Results for crystals that contain silicon: density and mean nearest-neighbour distance

The calculations used SevenNet-l3i5 as implemented in SevenNet 0.13.0. They were carried out for 9 crystals that contain silicon. The table gives the resulting density and mean nearest-neighbour distance. The mean atomic mass was taken from the formula. The calculations do not affect it.

| crystal | density (g/cm³) | mean nearest-neighbour distance (Å) | mean atomic mass (u) |
|---|---|---|---|
| Pt8Si7Ge (Pm) | 12.2 | 2.4554 | 114 |
| NiPtSi2 (Pm) | 9.4 | 2.3398 | 77 |
| Zr5Si3 (P6_3/mcm) | 5.8 | 2.7531 | 68 |
| LaSi (Pnma) | 5.4 | 2.8287 | 83 |
| Ti7NiSi8 (Cm) | 4.4 | 2.4526 | 39 |
| Cu2SiS3 (Cmc2_1) | 3.9 | 2.1830 | 42 |
| SiGe (Cmc2_1) | 3.5 | 2.3909 | 50 |
| Mg3CoSi2O8 (Pmc2_1) | 3.5 | 1.7743 | 23 |
| SiC (Cmc2_1) | 3.1 | 1.7548 | 20 |

The mean atomic mass and the mean nearest-neighbour distance tend to rise together. This holds for most, though not necessarily all, entries. NiPtSi2 does not fit this pattern when set beside Ti7NiSi8. Its mean atomic mass is higher, 77 u against 39 u. Its mean nearest-neighbour distance is smaller, 2.3398 Å against 2.4526 Å. No crystal in the table exceeds the mean nearest-neighbour distance of LaSi, which is 2.8287 Å. None falls below that of SiC, which is 1.7548 Å.